**Crystals that contain boron and their lattice thermal conductivity at 300 K, volume per atom and density**

Calculations with PET-MAD-S 1.6 in UPET provided the lattice thermal conductivity at 300 K, volume per atom and density for the 14 crystals that contain boron in the following table.

```
crystal            lattice thermal conductivity at 300 K (W/(m K))  volume per atom (Å³)  density (g/cm³)
Al2BAs3 (I-4m2)                                              59.56                19.726            4.062
Ga2BAs3 (I-4m2)                                              35.86                19.450            5.336
ScBS3 (R-3c)                                                  5.47                19.287            2.616
AlInBP3 (Cm)                                                 26.32                18.636            3.646
BSb (zinc blende)                                           354.92                18.055            6.096
GaBP2 (P-4m2)                                                95.01                15.583            3.796
B4SbP3 (P-43m)                                              158.97                13.087            4.091
B4As3N (P-43m)                                               72.49                11.476            5.101
InBO3 (R-3c)                                                 15.64                10.489            5.497
ScBO3 (R-3c)                                                 15.97                10.022            3.439
AlBN2 (R3m)                                                  34.07                 8.165            3.346
AlBO3 (R-3c)                                                 40.73                 7.931            3.592
LiBC (P6_3/mmc)                                              76.89                 7.533            2.187
AlB3N4 (P3m1)                                               156.55                 7.018            3.414
```

No clear connection between lattice thermal conductivity at 300 K and density appears in these data.